### Crystals of space group P3m1: mean nearest-neighbour distance and formation energy

Below are the mean nearest-neighbour distance and formation energy of 13 crystals of space group P3m1. None of these values is measured: each was calculated with r2SCAN, using VASP.

\begin{tabular}{lrr}
\hline
crystal & mean nearest-neighbour distance (Å) & formation energy (eV/atom) \\
\hline
HfTi4NbN6 & 2.144 & -1.833 \\
Al5InP2N4 & 1.993 & -0.915 \\
MgZnCdTe3 & 2.735 & -0.709 \\
Cd6Te2Se3S & 2.663 & -0.670 \\
Pb2SbBr & 3.094 & -0.448 \\
B3AsP2 & 1.973 & -0.346 \\
Al2BAs3 & 2.273 & -0.247 \\
GeSn2Te2Se & 2.909 & -0.220 \\
Ga6Sb2P3N & 2.323 & -0.195 \\
Hg4Te2SeS & 2.699 & -0.171 \\
CuAu3Pd & 2.618 & 0.159 \\
Si5Ge5Pb2 & 2.432 & 0.184 \\
Ge5Sn2C & 2.355 & 0.329 \\
\hline
\end{tabular}

At the top of the range for mean nearest-neighbour distance is Pb2SbBr, with 3.094 Å. At the bottom is B3AsP2, with 1.973 Å. Knowing the mean nearest-neighbour distance of a crystal in this table tells us little about its formation energy.